### A table of calculated longitudinal speed of sound, transverse speed of sound and maximum zone-centre phonon frequency without LO shift for crystals of three elements

Using UPET and PET-OMat-S, we determined the longitudinal speed of sound, transverse speed of sound and maximum zone-centre phonon frequency without LO shift of 15 crystals of three elements. The table summarizes these results.

```
crystal            longitudinal speed of sound (km/s)  transverse speed of sound (km/s)  max. phonon at Γ, no LO shift (cm⁻¹)
Na4PdPt (R-3m)                                   2.77                              1.36                                171.46
Si3Sn4Pb (Pmm2)                                  3.70                              1.98                                351.93
CeCoRu (Imma)                                    3.78                              1.08                                255.73
Mg5Te4S (R3m)                                    3.89                              1.88                                353.55
Ba3SeS2 (P-3m1)                                  3.99                              2.28                                223.41
Co2Pd5Pt (P4/mmm)                                4.50                              2.34                                212.17
PdMoGe2 (P2_1)                                   4.82                              2.39                                268.49
Al3Cu2Ag (C2)                                    4.83                              2.20                                339.03
NaLi2As (Heusler)                                4.85                              2.94                                317.52
MnCoNi2 (C2/m)                                   5.25                              2.95                                276.01
NiIrSi2 (Pmn2_1)                                 5.61                              2.97                                455.76
FeCoNi2 (R-3m)                                   5.72                              3.14                                284.14
TiTa3B4 (Pm-3m)                                  6.00                              3.39                                620.08
Nb3VO8 (Cmmm)                                    7.42                              3.89                                704.59
TiMoN2 (P-3m1)                                   8.68                              5.03                                562.43
```

The calculations placed TiMoN2 at the top of the range in longitudinal speed of sound, with 8.68 km/s, and Na4PdPt at the bottom, with 2.77 km/s. A higher transverse speed of sound was, as a rule, accompanied by a higher longitudinal speed of sound. Against this tendency, the transverse speed of sound of Co2Pd5Pt (2.34 km/s) exceeded that of Al3Cu2Ag (2.20 km/s), while the longitudinal speed of sound of Co2Pd5Pt, at 4.50 km/s, was lower than that of Al3Cu2Ag, at 4.83 km/s.